# Films with (10-10) faces: calculated surface energy, band gap and ionisation energy

The table below lists the calculated surface energy, band gap and ionisation energy of 10 films with (10-10) faces. All values were obtained with r2SCAN in VASP 6.6.1.

```
crystal,crystal structure,film,surface energy (J/m²),band gap (eV),ionisation energy (eV)
AlN(10-10),wurtzite,16.2 Å,2.4,3.260,5.8
BN(10-10),wurtzite,11.0 Å,2.2,4.386,6.6
MgO(10-10),wurtzite,8.6 Å,1.5,3.481,5.7
ZrSiC2(10-10),P6_3mc,5.7 Å,1.4,0.165,2.9
MgZn3Cd2O6(10-10),P31m,10.2 Å,1.0,1.501,5.9
AlInCu2O4(10-10),P-3m1,8.0 Å,0.7,0.671,4.9
Ga2InP3(10-10),P6_3mc,6.8 Å,0.7,1.481,5.3
MgTe(10-10),NiAs type,14.5 Å,0.5,1.715,5.9
MgCd5SeS5(10-10),P31m,6.2 Å,0.5,2.595,6.3
ZnSe(10-10),wurtzite,7.0 Å,0.4,2.374,6.0
```

Crystals with a higher ionisation energy tend to have a larger band gap as well. The trend does not hold for ZnSe(10-10) and MgO(10-10). Although the ionisation energy of ZnSe(10-10), 6.0 eV, is higher than that of MgO(10-10), 5.7 eV, its band gap is smaller, at 2.374 eV against 3.481 eV. The ionisation energy of AlN(10-10) (5.8 eV) is close to that of MgZn3Cd2O6(10-10) (5.9 eV), whereas their band gap is clearly different (3.260 eV and 1.501 eV).